The table lists 13 point defects in crystals that contain silicon with their gap between filled and empty levels and defect formation energy. All values were calculated with PBEsol in SIESTA.

```
crystal	crystal structure	defect	gap between filled and empty levels (eV)	defect formation energy (eV)
Hf2SiGeO8	I-4	Ge-on-Hf antisite (site 1 of 2), cell of 24 atoms	1.988	8.13
Li4Cd2SiGeO8	Pm	O vacancy (site 4 of 6), cell of 31 atoms	2.511	3.55
Si5Ge	Imm2	Ge vacancy, cell of 29 atoms	0.000	3.38
SiGeO4	P2_1	O vacancy (site 2 of 4), cell of 23 atoms	3.792	2.89
HfPtSi	Pnma	Pt-on-Si antisite, cell of 24 atoms	0.000	1.62
SiSnC	P3m1	Sn-on-Si antisite (3-fold site), cell of 24 atoms	0.000	1.33
SiGe5N8	I-4	O interstitial, cell of 29 atoms	1.817	0.87
HfZn4SiO8	I-4	Hf interstitial, cell of 29 atoms	0.594	0.85
RuSi	P2_13	Ru vacancy, cell of 31 atoms	0.000	0.30
Si3Ge4Sn3	R3m	Ge-on-Sn antisite (next to 1 Ge and 3 Si), cell of 30 atoms	0.000	-0.24
Si3SnO8	C2	Sn interstitial, cell of 25 atoms	2.887	-0.24
TiSiC2	P3m1	Ti-on-Si antisite, cell of 36 atoms	1.030	-0.57
SiGe3N4O2	P1	Si-on-Ge antisite (site 1 of 3), cell of 30 atoms	3.134	-2.83
```

The defect formation energy is highest for the Ge-on-Hf antisite in Hf2SiGeO8 (8.13 eV) and lowest for the Si-on-Ge antisite in SiGe3N4O2 (-2.83 eV). In this table, the defect formation energy and the gap between filled and empty levels show no clear relation. The 3 crystals that contain hafnium have a mean defect formation energy of 3.53 eV. The others have a mean of 0.84 eV. The defects are neutral. Their energies are for atoms exchanged with the pure elements.